## Calculated band gap and effective electron mass for crystals of three elements

We calculated the band gap and effective electron mass of 7 crystals of three elements with PBEsol, using SIESTA. The results are listed below. Structure relaxation was done separately, with r2SCAN, before these runs.

\begin{tabular}{lrr}
\hline
crystal & band gap (eV) & electron mass (mₑ) \\
\hline
Zn8Te7Se (Pmm2) & 1.132 & 0.1 \\
NaTaN2 (R-3m) & 0.973 & 0.3 \\
HfSnO4 (I4\_1/a) & 3.080 & 0.4 \\
Cs4TeSe5 (Cm) & 0.742 & 0.5 \\
Ca3SiSe (Imma) & 0.429 & 0.5 \\
In12FeOs3 (Amm2) & 0.341 & 0.9 \\
La2Si2O7 (P2\_1/m) & 4.875 & 1.1 \\
\hline
\end{tabular}

Knowing the effective electron mass of a crystal in this table tells little about its band gap. For the 3 entries that contain selenium, the mean band gap comes to 0.768 eV. The other entries average 2.317 eV. The band gap is largest for La2Si2O7, at 4.875 eV, and smallest for In12FeOs3, at 0.341 eV.